### Crystals with the rock-salt structure and their calculated lattice parameter a and maximum zone-centre phonon frequency without LO shift

The table summarizes the lattice parameter a and maximum zone-centre phonon frequency without LO shift computed for 9 crystals with the rock-salt structure, using the MACE-MPA-0 method as implemented in MACE. The values of the mean atomic mass are derived from the composition alone and are not results of the calculations.

```
crystal  a (Å)  max. phonon at Γ, no LO shift (cm⁻¹)  mean atomic mass (u)
TaC       4.47                                448.28                  96.5
NiH       3.73                                425.15                  29.9
HfO       4.52                                331.98                  97.2
TaSi      5.07                                301.36                 104.5
HfB       4.86                                233.97                  94.7
TiBi      5.72                                201.33                 128.4
TaGe      5.23                                193.50                 126.8
HfGe      5.42                                162.08                 125.6
RbCl      6.67                                 98.32                  60.5
```

In most cases, the maximum zone-centre phonon frequency without LO shift is lower where the lattice parameter a is larger. An exception is provided by TaC and NiH: TaC has the larger lattice parameter a (4.47 Å against 3.73 Å), yet its maximum zone-centre phonon frequency without LO shift is higher (448.28 cm⁻¹ against 425.15 cm⁻¹). The highest maximum zone-centre phonon frequency without LO shift is found for TaC (448.28 cm⁻¹), the lowest for RbCl (98.32 cm⁻¹). The maximum zone-centre phonon frequency without LO shift decreases monotonically in the series TaC 448.28 cm⁻¹, TaSi 301.36 cm⁻¹, TaGe 193.50 cm⁻¹, which differs only in one element taken from successive periods of the same group.